**Films that contain gallium: electron affinity, minimum direct gap and surface energy**

All 14 films that contain gallium in the table were run through CP2K with PBE to obtain their electron affinity, minimum direct gap and surface energy.

```
crystal,crystal structure,film,electron affinity (eV),minimum direct gap (eV),surface energy (J/m²)
GaAlN2(100),Pmn2_1,6.3 Å,3.609,2.2,1.91
Ga3AlN4(010),Cm,8.0 Å,3.940,1.8,1.79
MgScGaO4(11-20),R3m,5.0 Å,2.756,3.0,1.23
AlGaTeO6(100),P-42_1m,6.9 Å,6.960,1.1,1.07
AlGaCu2O4(010),C2/m,5.9 Å,3.965,0.8,1.00
GaCuO2(11-20),P6_3/mmc,7.6 Å,4.337,0.4,0.91
GaP(110),zinc blende,15.6 Å,4.172,1.7,0.75
Ga5As2P3(11-20),R3m,5.9 Å,4.857,0.7,0.70
GaIn5P6(10-10),P31m,6.2 Å,4.294,1.4,0.59
Ga2InAs2P(11-20),P3m1,6.2 Å,4.508,0.7,0.54
GaInSbAs(100),Pmm2,10.9 Å,4.044,0.4,0.34
GaInAsP(11-20),P3m1,4.1 Å,3.672,1.8,0.34
Ga2Se3(010),Cc,12.0 Å,4.064,1.2,0.31
AlGaAsN(11-20),P3m1,3.5 Å,3.181,2.2,0.03
```

Those that contain nitrogen, 3 in number, average a minimum direct gap of 2.1 eV. For the other crystals the mean is 1.2 eV. As a rule, though with exceptions, the minimum direct gap is smaller in crystals whose electron affinity is larger. An exception is AlGaTeO6(100) against GaInSbAs(100). Its electron affinity is larger (6.960 eV against 4.044 eV), yet its minimum direct gap is larger (1.1 eV against 0.4 eV). One more exception: GaP(110) has a larger electron affinity than AlGaCu2O4(010) (4.172 eV against 3.965 eV), and yet its minimum direct gap of 1.7 eV is larger than AlGaCu2O4(010)'s 0.8 eV.